**Calculated surface energy and mean nearest-neighbour distance of films that contain indium**

We calculated the surface energy and mean nearest-neighbour distance of 15 films that contain indium with PET-OMAD-S, using UPET, and collected the results in the table.

| crystal | crystal structure | film | surface energy (J/m²) | mean nearest-neighbour distance (Å) |
|---|---|---|---|---|
| GaInS3(010) | Cc | 6.7 Å | 0.405 | 2.33 |
| Ga2InBiSb2(11-20) | P3m1 | 8.9 Å | 0.408 | 2.69 |
| InCd(110) | P4/nmm | 8.9 Å | 0.463 | 3.09 |
| AlIn2SbAs2(11-20) | P3m1 | 6.5 Å | 0.501 | 2.58 |
| AlGa2In2As5(11-20) | R3m | 8.3 Å | 0.565 | 2.50 |
| GaInAs2(010) | Cm | 6.2 Å | 0.584 | 2.50 |
| InNi2Sn(110) | Heusler | 9.0 Å | 0.683 | 2.63 |
| InP(110) | zinc blende | 12.6 Å | 0.693 | 2.53 |
| AlGa3InP5(11-20) | R3m | 3.9 Å | 0.696 | 2.31 |
| Al3In2P5(11-20) | R3m | 4.0 Å | 0.711 | 2.36 |
| GaIn2P3(100) | Imm2 | 8.0 Å | 0.721 | 2.41 |
| InCuO2(11-20) | R3m | 5.2 Å | 0.795 | 1.93 |
| In2O3(0001) | R-3c | 9.8 Å | 1.196 | 2.08 |
| Sc4InN5(100) | I4/m | 3.6 Å | 1.510 | 2.08 |
| ScAlInN3(11-20) | P3m1 | 4.7 Å | 2.366 | 2.08 |

There is a clear tendency in the table. Crystals whose mean nearest-neighbour distance is larger usually have a surface energy that is lower. An exception is InNi2Sn(110): its mean nearest-neighbour distance is larger than that of GaInS3(010) (2.63 Å against 2.33 Å), yet its surface energy is higher (0.683 J/m² against 0.405 J/m²). The surface energy ranges from 0.405 J/m² for GaInS3(010) up to 2.366 J/m² for ScAlInN3(11-20).